The values in the table are computed ones: the minimum direct gaps of 13 crystals of space group P4/mmm that contain oxygen, from G0W0@PBE runs in VASP 6.6.1. Before these calculations, the structures had already been relaxed with PBEsol. Unlike the other columns, the mean atomic mass needs no calculation. It follows from the formula.

| crystal | mean atomic mass (u) | minimum direct gap (eV) |
|---|---|---|
| CaTi2PbO6 | 44 | 3.26 |
| KScTi2O6 | 28 | 3.26 |
| BaTi2SnO6 | 45 | 2.83 |
| LaBi2ClO4 | 82 | 2.24 |
| HfTiPb2O6 | 74 | 2.71 |
| ZrAl2PbO6 | 45 | 3.94 |
| BaTi2PbO6 | 54 | 3.12 |
| BaSn2PbO6 | 68 | 3.31 |
| SrTi2PbO6 | 49 | 3.21 |
| Ba2ZrSnO6 | 58 | 5.31 |
| SrZrAl2O6 | 33 | 3.85 |
| BaHf2PbO6 | 80 | 4.38 |
| Ca2ZrTiO6 | 32 | 4.19 |

Ba2ZrSnO6 has the largest minimum direct gap in the table, at 5.31 eV, and LaBi2ClO4 has the smallest minimum direct gap, at 2.24 eV. Taken side by side, the mean atomic mass and the minimum direct gap of these crystals scatter without a clear pattern. Averaged over the 4 crystals that contain zirconium, the minimum direct gap is 4.32 eV. For the remaining crystals the average is 3.15 eV. Moving one element down its group gives the series CaTi2PbO6 3.26 eV, SrTi2PbO6 3.21 eV, BaTi2PbO6 3.12 eV, and the minimum direct gap decreases at every step.